The 14 crystals of two elements in this table are compared by Debye temperature and longitudinal speed of sound. The calculations used EAM and were run in LAMMPS 22 Jul 2025. The mean atomic mass is obtained from the formula alone and is not an outcome of the calculations.

```
crystal    structure  elastic Debye temperature (K)  mean atomic mass (u)  longitudinal speed of sound (km/s)
CoMo15         Pm-3m                         454.08                 93.64                                 6.3
FeMo3           R-3m                         447.05                 85.92                                 6.0
Fe5Co2          C2/m                         443.57                 56.73                                 5.8
WMo3           Fm-3m                         432.49                117.92                                 6.2
Al5Co         P4/mmm                         417.28                 32.31                                 6.1
CoCu          P4/mmm                         389.91                 61.24                                 5.1
TiMo2    cubic Laves                         389.13                 79.92                                 5.8
CoCu              Cm                         384.41                 61.24                                 4.9
TaCo3     Cu3Au type                         376.01                 89.44                                 5.3
Cu8Pt         I4/mmm                         330.68                 78.16                                 4.3
Co2Ag         I4/mmm                         330.21                 75.25                                 4.8
Ni2Pd          P-6m2                         323.21                 74.60                                 4.5
Co2Ag3          R-3m                         303.74                 88.30                                 4.6
Pd3Pt     Cu3Au type                         279.29                128.59                                 4.7
```

Crystals with a higher longitudinal speed of sound tend to have a higher Debye temperature. Pd3Pt and Cu8Pt run against this tendency. Although the longitudinal speed of sound of Pd3Pt is higher, 4.7 km/s as against 4.3 km/s, its Debye temperature (279.29 K) is lower than that of Cu8Pt (330.68 K).

A further case is given by WMo3, whose longitudinal speed of sound is 6.2 km/s and thus higher than that of FeMo3 (6.0 km/s). Its Debye temperature, however, is lower: 432.49 K for WMo3 against 447.05 K for FeMo3. The longitudinal speed of sound is highest for CoMo15 (6.3 km/s) and lowest for Cu8Pt (4.3 km/s).